Electron affinity and mean nearest-neighbour distance in a set of films that contain boron

For 15 films that contain boron, the electron affinity and mean nearest-neighbour distance were calculated with PBE using VASP, and the results are collected in the table below.

| crystal | crystal structure | film | electron affinity (eV) | mean nearest-neighbour distance (Å) |
|---|---|---|---|---|
| BP(110) | zinc blende | 20.9 Å | 5.11 | 1.9520 |
| BAs(110) | zinc blende | 10.2 Å | 4.73 | 2.0524 |
| AlB2AsP2(11-20) | P3m1 | 7.0 Å | 4.62 | 2.0211 |
| InBPN(11-20) | R3m | 8.5 Å | 4.61 | 1.7735 |
| YB6(111) | Pm-3m | 4.7 Å | 4.41 | 1.7914 |
| B2SbP(11-20) | P3m1 | 3.5 Å | 4.35 | 1.9371 |
| Al5B5P2N8(11-20) | – | 7 Å, P at the surface | 3.62 | 1.6526 |
| Al3B3PN5(11-20) | – | 9 Å, P at the surface | 3.58 | 1.6385 |
| AlB2N3(100) | Imm2 | 8.2 Å | 3.21 | 1.5856 |
| Al5Ga3B2N10(11-20) | – | 8 Å, B at the surface | 3.20 | 1.7365 |
| AlBN2(010) | Cm | 6.7 Å | 3.05 | 1.5534 |
| ScB2N3(110) | C2/m | 7.6 Å | 2.78 | 1.5170 |
| BN(11-20) | wurtzite | 7.7 Å | 2.66 | 1.5002 |
| Al2BN3(100) | Cmc2_1 | 8.9 Å | 2.17 | 1.6906 |
| LiBO2(110) | I-42d | 6.0 Å | 1.07 | 1.5357 |

The electron affinity and the mean nearest-neighbour distance broadly rise together: entries whose electron affinity is larger mostly have a mean nearest-neighbour distance that is larger too. An exception is AlB2N3(100) compared with Al2BN3(100): although the electron affinity of AlB2N3(100) is larger (3.21 eV against 2.17 eV), its mean nearest-neighbour distance is smaller (1.5856 Å against 1.6906 Å). Likewise, InBPN(11-20) has a larger electron affinity than B2SbP(11-20) (4.61 eV and 4.35 eV respectively), whereas its mean nearest-neighbour distance, at 1.7735 Å, is smaller than that of B2SbP(11-20), at 1.9371 Å. If the table is divided according to whether the crystals contain phosphorus, the 6 that do have a mean electron affinity of 4.32 eV and the rest 3.03 eV. In terms of electron affinity, BP(110) (5.11 eV) and LiBO2(110) (1.07 eV) mark the two ends of the range.